# Results for crystals that contain phosphorus: band gap, maximum zone-centre phonon frequency without LO shift and density

I used the unnamed code with r2SCAN to calculate the band gap, maximum zone-centre phonon frequency without LO shift and density for 13 crystals that contain phosphorus. The table gives the values I obtained.

| crystal | structure | band gap (eV) | max. phonon at Γ, no LO shift (cm⁻¹) | density (g/cm³) |
|---|---|---|---|---|
| Al2Ga3P5 | R3m | 1.88 | 471.9 | 3.405 |
| Al2In4Sb5P | P3m1 | 0.00 | 407.6 | 5.050 |
| AlP | P4_2/mnm | 2.16 | 466.7 | 2.238 |
| TaNbP2 | Imm2 | 0.00 | 400.0 | 8.792 |
| Ge3P4 | P6_3/m | 0.00 | 411.9 | 3.435 |
| LiFeP | P4/nmm | 0.00 | 420.8 | 3.953 |
| AuSi2P3 | Imm2 | 0.00 | 524.5 | 5.016 |
| In4SbP3 | R3m | 0.00 | 322.8 | 5.000 |
| Ga6Sb3As2P | P3m1 | 0.00 | 349.0 | 5.267 |
| Na3PO4 | I-42m | 4.54 | 1003.2 | 2.522 |
| Al2In2SbP3 | Amm2 | 1.00 | 412.8 | 4.122 |
| AlGaSbP | Pmm2 | 0.58 | 396.6 | 4.227 |
| AgSi2P3 | Imm2 | 0.00 | 529.9 | 3.669 |

The density ranges from 2.238 g/cm³ for AlP to 8.792 g/cm³ for TaNbP2. In general I found that a larger band gap goes together with a lower density, but not in every case. I noticed at least one case that does not fit. With 0.58 eV, the band gap of AlGaSbP is larger than the 0.00 eV of Ge3P4, but the density of AlGaSbP is higher, at 4.227 g/cm³ against 3.435 g/cm³.